For 18 crystals that contain indium, the Poisson's ratio and band gap were calculated with PBEsol using the unnamed code. The results are collected in the following table.

| crystal | structure | Poisson's ratio | band gap (eV) |
|---|---|---|---|
| Ti3InN2 | P6_3/mmc | 0.227 | 0.00 |
| In6As5P | P3m1 | 0.299 | 0.00 |
| LiInW2O6 | Fm-3m | 0.313 | 0.00 |
| In3Ag3Te5Se | Cm | 0.340 | 0.00 |
| Hf2InN | P6_3/mmc | 0.245 | 0.00 |
| Al2In2SbAs3 | Amm2 | 0.285 | 0.00 |
| InCd2N | R-3m | 0.322 | 0.00 |
| Al5InSb6 | Pmm2 | 0.275 | 0.97 |
| Sc2AlIn3N6 | Cm | 0.341 | 1.24 |
| Al5InP6 | P3m1 | 0.286 | 1.27 |
| ScAlIn2N4 | Cm | 0.333 | 1.29 |
| Al2Ga3InAsN5 | P3 | 0.275 | 1.31 |
| AlGa2In2P5 | I-4m2 | 0.273 | 1.32 |
| GaInS2 | Pmn2_1 | 0.213 | 1.32 |
| Sc2GaIn2N5 | Cm | 0.270 | 1.68 |
| AlInO3 | R-3c | 0.332 | 2.12 |
| Sc3Ga4InO12 | C2/m | 0.314 | 2.63 |
| Li2ScInO4 | I-4m2 | 0.256 | 2.98 |

No clear relation between Poisson's ratio and band gap can be seen in this table. The crystals Sc2AlIn3N6 and GaInS2 mark the two ends of the range in Poisson's ratio, with 0.341 and 0.213, respectively. The crystals Al2In2SbAs3 and Al5InP6 have nearly the same Poisson's ratio (0.285 and 0.286) but clearly different values of band gap (0.00 eV and 1.27 eV).